### Strontium-doped crystals: substitution energy, distance to the site's neighbours and change in volume per atom

This section treats 14 strontium-doped crystals. The table gives their substitution energy, distance to the site's neighbours and change in volume per atom, each computed with PET-OMat-S+D3(BJ) in UPET.

| crystal | crystal structure | defect | substitution energy (eV) | mean distance to neighbours (Å) | change in volume (%) |
|---|---|---|---|---|---|
| CsKF2 | P4/mmm | Sr-doped, cell of 32 atoms | -1.343 | 2.457 | -2.374 |
| BaSnS2 | P2_1/c | Sr-doped, cell of 32 atoms | -0.006 | 3.051 | -1.378 |
| K3NaS2O8 | P-3m1 | Sr-doped, cell of 42 atoms | -1.502 | 2.429 | -0.757 |
| BaSnO3 | cubic perovskite | Sr-doped, cell of 40 atoms | 0.036 | 2.902 | -0.663 |
| RbCdF3 | cubic perovskite | Sr-doped, cell of 40 atoms | -1.683 | 2.890 | -0.358 |
| KLiTaNbO6 | R3 | Sr-doped, cell of 40 atoms | -2.386 | 2.774 | 0.044 |
| La2O3 | P-3m1 | Sr-doped, cell of 30 atoms | 3.156 | 2.618 | 0.285 |
| K3GaO3 | C2/m | Sr-doped, cell of 28 atoms | -0.554 | 2.629 | 0.656 |
| Na2AlInSi4O12 | C2 | Sr-doped, cell of 40 atoms | -1.151 | 2.498 | 1.637 |
| LaNbO4 | C2/c | Sr-doped, cell of 24 atoms | 3.711 | 2.557 | 2.131 |
| InSe | P6_3/mmc | Sr-doped, cell of 32 atoms | -0.611 | 2.954 | 2.360 |
| CdTe | zinc blende | Sr-doped, cell of 32 atoms | -1.781 | 3.139 | 2.387 |
| Na3Sb | P6_3/mmc | Sr-doped, cell of 24 atoms | -0.367 | 3.473 | 2.744 |
| Na3CaYSe4 | P-43m | Sr-doped, cell of 36 atoms | 0.620 | 3.049 | 3.488 |

Sr-doped LaNbO4 shows the highest substitution energy in the table (3.711 eV), while Sr-doped KLiTaNbO6 shows the lowest (-2.386 eV). We find no clear connection between the change in volume per atom and the substitution energy of these crystals. The defects are neutral, and their energies refer to atoms exchanged with the pure elements.